Results for gold vacancies: outward shift of the neighbours and maximum shift of a host atom

The table below gives the outward shift of the neighbours and maximum shift of a host atom of 7 gold vacancies. All values were calculated with PBEsol in VASP.

| crystal | crystal structure | defect | mean outward shift of neighbours (Å) | max. shift of a host atom (Å) |
|---|---|---|---|---|
| Cu2AuSn3 | P6_3/mmc | Au vacancy, cell of 35 atoms | −0.13 | 0.16 |
| AuSn2 | fluorite | Au vacancy, cell of 23 atoms | −0.15 | 0.15 |
| Al4CuAu | Cccm | Au vacancy, cell of 35 atoms | −0.13 | 0.15 |
| CuAu3 | Cu3Au type | Au vacancy, cell of 31 atoms | −0.06 | 0.09 |
| Ni4CuAuSn2 | R-3m | Au vacancy, cell of 31 atoms | −0.05 | 0.08 |
| AuPd | R-3m | Au vacancy, +0.8% biaxial strain in the (0001) plane, cell of 31 atoms | −0.05 | 0.07 |
| Au3Pd | Cu3Au type | Au vacancy, cell of 31 atoms | −0.04 | 0.06 |

The maximum shift of a host atom ranges from 0.06 Å for the Au vacancy in Au3Pd to 0.16 Å for the Au vacancy in Cu2AuSn3. There is a tendency for the outward shift of the neighbours to be smaller when the maximum shift of a host atom is larger. One exception is the Au vacancy in Cu2AuSn3. Its maximum shift of a host atom is larger than that of the Au vacancy in AuSn2 (0.16 Å against 0.15 Å), and still its outward shift of the neighbours, at −0.13 Å, is larger than that of the Au vacancy in AuSn2, at −0.15 Å. If we separate the 3 crystals that contain tin from the rest, their mean maximum shift of a host atom is 0.13 Å, against 0.09 Å for the rest.